### Maximum shift of a host atom and maximum gap near the Fermi level of point defects in crystals that contain tungsten

Below, 7 point defects in crystals that contain tungsten with their maximum shift of a host atom and maximum gap near the Fermi level, each value calculated at the PBE+D3(BJ) level in VASP.

```
crystal     crystal structure                                                                  defect  max. shift of a host atom (Å)  max. gap near the Fermi level (eV)
WSeS                    P-3m1                                      Se-on-S antisite, cell of 24 atoms                          0.027                                 0.7
W4Se3S5                    Pm                               S vacancy (site 2 of 5), cell of 23 atoms                          0.047                                 0.2
WMoSe2S2                P-6m2   S vacancy, −1.5% biaxial strain in the (0001) plane, cell of 23 atoms                          0.050                                 0.4
WMo3Te2Se6               P3m1                              Te vacancy (site 2 of 2), cell of 35 atoms                          0.063                                 0.3
WMoSe4                  P-6m2  Mo vacancy, −1.2% biaxial strain in the (0001) plane, cell of 23 atoms                          0.082                                 0.3
W3MoSe8                 P-6m2                              Se vacancy (site 3 of 4), cell of 35 atoms                          0.089                                 0.7
WTeSe                   P-6m2                       Se-on-W antisite (next to 6 Se), cell of 24 atoms                          0.164                                 0.3
```

Of all entries, the Se-on-W antisite in WTeSe has the largest maximum shift of a host atom, at 0.164 Å. The Se-on-S antisite in WSeS has the smallest, at 0.027 Å. Sorted by maximum gap near the Fermi level, the maximum shift of a host atom values are scattered without a clear pattern. The 3 crystals that contain sulfur have a mean maximum shift of a host atom of 0.041 Å, the rest a mean of 0.100 Å.